We consider 8 crystals of four elements. Their density and minimum direct gap, given in the table, are results of LDA calculations carried out in SIESTA 5.4.2.

| crystal | density (g/cm³) | minimum direct gap (eV) |
|---|---|---|
| Sc2Cd3SnO8 (Cm) | 5.98 | 1.2 |
| AlGa2Au3O6 (C2/m) | 10.34 | 0.6 |
| Ti2SiGeO8 (I-4m2) | 4.55 | 2.9 |
| Ti4CoIr3Sb4 (P-43m) | 10.08 | 0.9 |
| Y2ScGaN4 (R3m) | 6.01 | 1.2 |
| Sr2ZrSnO6 (P4/mmm) | 5.92 | 2.9 |
| GaBAsP (R3m) | 4.64 | 1.4 |
| CdGe2SnN4 (Cm) | 6.75 | 0.6 |

On the whole, crystals with a higher density have a smaller minimum direct gap. One exception is Ti4CoIr3Sb4. Its density of 10.08 g/cm³ exceeds the 6.75 g/cm³ of CdGe2SnN4, while its minimum direct gap, at 0.9 eV, is larger than that of CdGe2SnN4, at 0.6 eV. For Sc2Cd3SnO8 and Sr2ZrSnO6, the densities are nearly equal (5.98 g/cm³, 5.92 g/cm³), whereas the minimum direct gaps, 1.2 eV and 2.9 eV, differ markedly. The density ranges from 4.55 g/cm³ for Ti2SiGeO8 to 10.34 g/cm³ for AlGa2Au3O6.

With LDA, calculated volumes generally fall short of measured ones by a small amount, so that densities come out slightly too high. These calculations say nothing about whether all of the crystals can be made. Some are purely hypothetical and exist only on paper.